## Volume per atom, density and maximum atomic spin moment of selected crystals that contain iodine

For 12 crystals that contain iodine we give the volume per atom, density and maximum atomic spin moment. All values were computed with PBE+D3(BJ) using VASP 6.6.1.

| crystal | structure | volume per atom (Å³) | density (g/cm³) | max. spin moment of an atom (μB) |
|---|---|---|---|---|
| Sr3Fe2I2O5 | I4/mmm | 18.13 | 5.41 | 3.296 |
| Fe2AsI | P4mm | 19.19 | 6.78 | 2.239 |
| MgCuPI | R3m | 22.03 | 4.63 | 0.081 |
| NiICl | R3m | 23.82 | 5.14 | 1.316 |
| NiIBr | R3m | 25.17 | 5.84 | 1.257 |
| VGaAs2I2 | Cm | 25.55 | 5.68 | 0.736 |
| VSbAs2I2 | P-6m2 | 26.79 | 5.95 | 0.995 |
| NiI2 | R-3m | 28.37 | 6.10 | 1.224 |
| VI2 | CdI2 type | 30.68 | 5.50 | 2.627 |
| MnPbI2Cl2 | P2/m | 31.51 | 5.15 | 4.425 |
| TiVI6 | P-31m | 34.00 | 5.25 | 2.133 |
| Ce2TeI2 | R-3m | 35.61 | 6.17 | 1.030 |

The extremes of maximum atomic spin moment are MnPbI2Cl2 with 4.425 μB and MgCuPI with 0.081 μB. No consistent trend connects the density with the maximum atomic spin moment in the table. Compare NiICl and MnPbI2Cl2: the density is 5.14 g/cm³ and 5.15 g/cm³, practically the same, but the maximum atomic spin moment is 1.316 μB and 4.425 μB.